We begin with a table of 8 crystals that contain tin and their band gap and formation energy. The values come from calculations with PBEsol, carried out in GPAW. The column with the mean atomic mass is not calculated. Its values follow from the formula of each crystal.

| crystal | structure | band gap (eV) | formation energy (eV/atom) | mean atomic mass (u) |
|---|---|---|---|---|
| BaSrZrSnO6 | Pmmm | 3.583 | -2.85 | 53.1 |
| BaSrZrSnO6 | P4_2/mmc | 3.537 | -2.85 | 53.1 |
| K2SnCl6 | P4/mnc | 2.667 | -1.54 | 45.5 |
| HfTiSn2O6 | Fm-3m | 1.709 | -2.34 | 56.0 |
| ZrNb2SnO8 | Pmm2 | 0.000 | -2.52 | 43.6 |
| CeCuSn | P6_3mc | 0.000 | -0.46 | 107.5 |
| Ni3Ag3Sn2 | Pm | 0.000 | -0.01 | 92.1 |
| Si5Ge5Sn2 | Pm | 0.000 | 0.08 | 61.7 |

The band gap and the formation energy tend to move in opposite directions: where the band gap is larger, the formation energy is mostly lower. The tendency is not without exceptions. Compare K2SnCl6 with ZrNb2SnO8: the band gap of K2SnCl6, 2.667 eV, is larger than the 0.000 eV of ZrNb2SnO8, and yet the formation energy of K2SnCl6, -1.54 eV/atom, is higher than that of ZrNb2SnO8, -2.52 eV/atom.